In this section I turn to 13 crystals of space group R-3m. Their Fermi velocity, maximum atomic spin moment and degree of spin polarisation near the Fermi level, as listed below, come from calculations with PBEsol that I carried out in FLEUR. The geometries come from an earlier relaxation with PBE. The column of mean atomic masses stands apart from the others: its values follow from the composition alone.

<table>
<tr><th>crystal</th><th>mean atomic mass (u)</th><th>mean Fermi velocity (×10⁵ m/s)</th><th>max. spin moment of an atom (μB)</th><th>degree of spin polarisation (%)</th></tr>
<tr><td>VCoN2</td><td>34.47</td><td>2.6</td><td>0.801</td><td>24.6</td></tr>
<tr><td>AlCo</td><td>42.96</td><td>3.4</td><td>0.719</td><td>36.5</td></tr>
<tr><td>MnCu</td><td>59.24</td><td>3.2</td><td>2.539</td><td>23.5</td></tr>
<tr><td>Co2NiCu</td><td>60.03</td><td>3.1</td><td>1.693</td><td>68.2</td></tr>
<tr><td>CoCu</td><td>61.24</td><td>3.5</td><td>1.645</td><td>64.6</td></tr>
<tr><td>HfCrC2</td><td>63.63</td><td>2.8</td><td>1.522</td><td>52.5</td></tr>
<tr><td>CoRu</td><td>80.00</td><td>4.1</td><td>1.146</td><td>17.7</td></tr>
<tr><td>NiPd</td><td>82.56</td><td>2.8</td><td>0.832</td><td>77.5</td></tr>
<tr><td>CoPd</td><td>82.68</td><td>3.4</td><td>1.963</td><td>74.7</td></tr>
<tr><td>CaSm</td><td>95.22</td><td>0.8</td><td>5.893</td><td>81.4</td></tr>
<tr><td>Co2RhIr</td><td>103.25</td><td>3.4</td><td>1.714</td><td>17.4</td></tr>
<tr><td>CoIr</td><td>125.58</td><td>4.0</td><td>1.563</td><td>14.1</td></tr>
<tr><td>LaNd</td><td>141.57</td><td>0.7</td><td>3.518</td><td>82.7</td></tr>
</table>

The highest Fermi velocity in the table belongs to CoRu and the lowest to LaNd. Looking down the table, I see that the crystals with a higher Fermi velocity mostly show a lower degree of spin polarisation near the Fermi level.

Consider CoPd and VCoN2. The Fermi velocity is 3.4 ×10⁵ m/s for CoPd and 2.6 ×10⁵ m/s for VCoN2, so CoPd has the higher Fermi velocity. Its degree of spin polarisation near the Fermi level, however, is higher: 74.7 %, as against 24.6 %. The mean Fermi velocity is 3.4 ×10⁵ m/s for the 8 crystals that contain cobalt and 2.1 ×10⁵ m/s for all the others.